Films that contain germanium: calculated ionisation energy and band gap

This table collects our PBE results for the ionisation energy and band gap of 9 films that contain germanium. We run all calculations in the unnamed code.

| crystal | crystal structure | film | ionisation energy (eV) | band gap (eV) |
|---|---|---|---|---|
| SiGe2Pb(010) | Cm | 4.2 Å | 4.586 | 0.352 |
| SiGe3(11-20) | R3m | 6.0 Å, H-capped | 4.675 | 1.342 |
| ZrGeTe4(110) | Cmc2_1 | 11.6 Å | 4.712 | 0.456 |
| GeSn(010) | P2_1/m | 4.4 Å, H-capped | 4.923 | 1.401 |
| Si2GeC(110) | Pmc2_1 | 9.0 Å | 4.936 | 0.687 |
| Ge2Sn(11-20) | P-3m1 | 4.3 Å, H-capped | 4.941 | 1.479 |
| SiGe2Sn3C6(010) | Cm | 10.2 Å | 5.038 | 0.587 |
| Si5Ge(11-20) | P3m1 | 3.9 Å, H-capped | 5.096 | 2.127 |
| SiGe(10-10) | R-3m | 3.4 Å, H-capped | 5.223 | 2.262 |

Crystals with a higher ionisation energy mostly have a larger band gap as well. SiGe2Sn3C6(010) and GeSn(010) go against this tendency. The ionisation energy of SiGe2Sn3C6(010) is higher (5.038 eV against 4.923 eV), yet its band gap is smaller (0.587 eV against 1.401 eV). Of all entries, SiGe(10-10) shows the highest ionisation energy (5.223 eV) and SiGe2Pb(010) the lowest ionisation energy (4.586 eV).